### Calculated maximum gap near the Fermi level, maximum shift of a host atom and defect formation energy of point defects in crystals that contain germanium

Calculations with PBEsol in GPAW give the maximum gap near the Fermi level, maximum shift of a host atom and defect formation energy for each of the 11 point defects in crystals that contain germanium in the table.

```
crystal,crystal structure,defect,max. gap near the Fermi level (eV),max. shift of a host atom (Å),defect formation energy (eV)
Mg2SiGeN4,Pc,"Si-on-Ge antisite, cell of 32 atoms",3.399,0.11,-2.3
Si3Ge3N8,P-6,"Ge interstitial, cell of 29 atoms",2.667,0.08,4.9
GeO2,Pbcn,"H interstitial, cell of 25 atoms",1.825,0.14,1.3
SiGe3Sn2N8,Pm,"Si-on-Ge antisite (site 1 of 3), cell of 28 atoms",1.451,0.19,-2.5
Ge3N4,P6_3/m,"Ge-on-N antisite (site 2 of 2), cell of 28 atoms",0.765,0.40,4.2
SrAlGeH,P3m1,"Al vacancy, cell of 35 atoms",0.630,0.92,2.7
GeTe,R3m,"Ge vacancy, cell of 31 atoms",0.395,0.11,0.7
Si4Ge,Imm2,"Si interstitial, cell of 31 atoms",0.310,0.13,3.3
Si3Ge,R3m,"Si vacancy (next to 4 Si), cell of 27 atoms",0.281,2.15,2.9
MnGeP2Se6,–,"Se vacancy, sheet, cell of 29 atoms",0.266,0.41,0.6
SiGe,Pm,"Li interstitial, cell of 33 atoms",0.222,0.09,0.1
```

In this table, the defect formation energy and the maximum shift of a host atom show no clear relation to each other. Each defect is neutral, and its energy is counted for atoms exchanged with the pure elements.